For each of 9 crystals that contain gallium, the table gives the volume per atom, bulk modulus and shear modulus as calculated with SevenNet-l3i5 in SevenNet 0.13.0.

| crystal | structure | volume per atom (Å³) | bulk modulus (GPa) | shear modulus (GPa) |
|---|---|---|---|---|
| Ga4In2Sb3As2P | Pm | 28.106 | 45.95 | 22 |
| GaIn4As4P | R3m | 27.820 | 51.20 | 24 |
| Al2Ga2GeO8 | C2/m | 10.625 | 157.51 | 86 |
| GaAgHg2S4 | Pmn2_1 | 24.634 | 53.05 | 16 |
| MgGaN | P4/nmm | 13.243 | 72.23 | 32 |
| Ga5As4P | R3m | 23.111 | 62.47 | 31 |
| Mg2GaInO5 | P6_3/mmc | 12.158 | 133.51 | 51 |
| VGaSi2O8 | I-4m2 | 9.793 | 218.31 | 73 |
| Al2Ga2InSb4As | Cm | 29.854 | 42.39 | 18 |

In this set, Al2Ga2InSb4As has the largest volume per atom and VGaSi2O8 the smallest volume per atom, with values of 29.854 Å³ and 9.793 Å³. Here the ranking by bulk modulus and the ranking by volume per atom are exact opposites. The 3 crystals that contain oxygen have a mean volume per atom of 10.859 Å³, the others a mean of 24.461 Å³.